# Calculated band gaps of crystals of space group P6_3/mmc

The band gaps of 7 crystals of space group P6_3/mmc were calculated with PBE, using ABINIT 10.8.3, and are collected in the table. The geometries used here come from relaxations with r2SCAN. The mean atomic mass needs no calculation beyond the formula itself.

| crystal | band gap (eV) | mean atomic mass (u) |
|---|---|---|
| ZrRu2 | 0.000 | 97.8 |
| Rh5B4 | 0.000 | 62.0 |
| ScRu2 | 0.000 | 82.4 |
| K3Sb | 0.432 | 59.8 |
| PbS | 1.420 | 119.6 |
| Ba3Ta2PbO9 | 3.065 | 75.0 |
| Ba3SrTa2O9 | 3.969 | 67.0 |

No clear link between the band gap and the mean atomic mass can be seen here. Band gaps calculated with PBE are usually smaller than measured ones.